Effective electron mass and density of crystals of three elements

The following table gives calculated values of effective electron mass and density for 10 crystals of three elements. All calculations used WC and were run in Quantum ESPRESSO 7.5.

```
crystal                     electron mass (mₑ)  density (g/cm³)
TiCoSb (half-Heusler)                      2.1              7.7
ScAlO3 (R-3c)                              2.0              4.2
YVO4 (I4_1/amd)                            1.1              4.3
YAsO4 (I4_1/amd)                           0.5              4.8
B2PN (Pmc2_1)                              0.4              3.2
AlInP2 (P-4m2)                             0.3              3.7
GeSnS4 (I-4)                               0.3              3.5
CsPbBr3 (cubic perovskite)                 0.2              4.7
GaInP2 (P3m1)                              0.2              4.5
HgPbSe2 (P3m1)                             0.1              7.0
```

Plotting the effective electron mass against the density for these entries gives no recognizable trend. Averaged over the 3 crystals that contain oxygen, the effective electron mass is 1.2 mₑ, compared with 0.5 mₑ for the remaining crystals.